### Band gap, minimum optical phonon frequency and maximum zone-centre phonon frequency without LO shift for crystals that contain barium

GPAW calculations with WC give the band gap, minimum optical phonon frequency and maximum zone-centre phonon frequency without LO shift listed here for 6 crystals that contain barium. Mean atomic mass is fixed by the formula, so it is not a result of these calculations.

| crystal | structure | band gap (eV) | min. optical phonon at Γ (cm⁻¹) | mean atomic mass (u) | max. phonon at Γ, no LO shift (cm⁻¹) |
|---|---|---|---|---|---|
| BaSnO3 | cubic perovskite | 0.8 | 127.4 | 60.81 | 607.93 |
| BaBrF | P4/nmm | 4.7 | 73.7 | 78.74 | 262.61 |
| BaIF | P4/nmm | 3.8 | 66.0 | 94.41 | 244.72 |
| BaSi2 | P4_332 | 0.0 | 56.4 | 64.50 | 362.66 |
| BaAlGe | P-6m2 | 0.0 | 53.7 | 78.98 | 340.71 |
| BaGe2PbO6 | Fm-3m | 0.0 | 39.2 | 58.58 | 711.52 |

A larger band gap is mostly found in crystals whose minimum optical phonon frequency is higher. An exception: BaSnO3 has a higher minimum optical phonon frequency than BaBrF (127.4 cm⁻¹ against 73.7 cm⁻¹), while its band gap is smaller (0.8 eV against 4.7 eV). Of all crystals here, BaSnO3 has the highest minimum optical phonon frequency and BaGe2PbO6 the lowest.